# Mean nearest-neighbour distance and density of crystals of space group Cmmm

We run r2SCAN calculations in VASP 6.6.1 on 8 crystals of space group Cmmm and collect their mean nearest-neighbour distance and density in the table below. The mean atomic mass in the table doesn't come from the calculations. We get it straight from the formula.

```
crystal,mean nearest-neighbour distance (Å),mean atomic mass (u),density (g/cm³)
Ta3Nb,2.86,158.94,14.584
Al4Sb3P,2.79,63.02,5.146
HfTi2N,2.11,72.06,8.079
ScNbN2O,1.95,36.38,3.695
Y2PF3,2.27,44.30,3.080
Ga3Ni5,2.44,62.83,9.063
InAsO4,1.88,42.29,6.364
Na2PbPBr,2.82,72.81,4.206
```

If we scan the mean nearest-neighbour distance column, Ta3Nb comes out on top and InAsO4 ends up at the bottom. Mean atomic mass and mean nearest-neighbour distance tend to move together here: a higher mean atomic mass usually comes with a larger mean nearest-neighbour distance. Not every pair follows it. HfTi2N has a mean atomic mass of 72.06 u and Ga3Ni5 one of 62.83 u, but the mean nearest-neighbour distance of HfTi2N is 2.11 Å, which is smaller than the 2.44 Å of Ga3Ni5. The mean atomic mass doesn't separate HfTi2N from Na2PbPBr (72.06 u against 72.81 u), but the mean nearest-neighbour distance does: 2.11 Å against 2.82 Å.